Table of crystals that contain titanium with volume per atom and density

We calculated the volume per atom and density of 6 crystals that contain titanium. The method was PBEsol+U. The calculations ran in Quantum ESPRESSO 7.5. The mean atomic mass was not calculated. It is taken from the formula.

```
crystal  structure  volume per atom (Å³)  density (g/cm³)  mean atomic mass (u)
ZrTiO4        Cmmm                11.590              4.8                  33.8
TiGeO4        Cmmm                 9.960              5.1                  30.7
Ti2SnO6       C222                21.126              2.7                  34.5
TiGeO4       F-43m                22.791              2.2                  30.7
TiO2         Fd-3m                24.232              1.8                  26.6
TiS2         Fd-3m                19.185              3.2                  37.3
```

TiO2 has the largest volume per atom, with 24.232 Å³. TiGeO4 (Cmmm) has the smallest, with 9.960 Å³. No pair of crystals breaks the reversed order of volume per atom and density.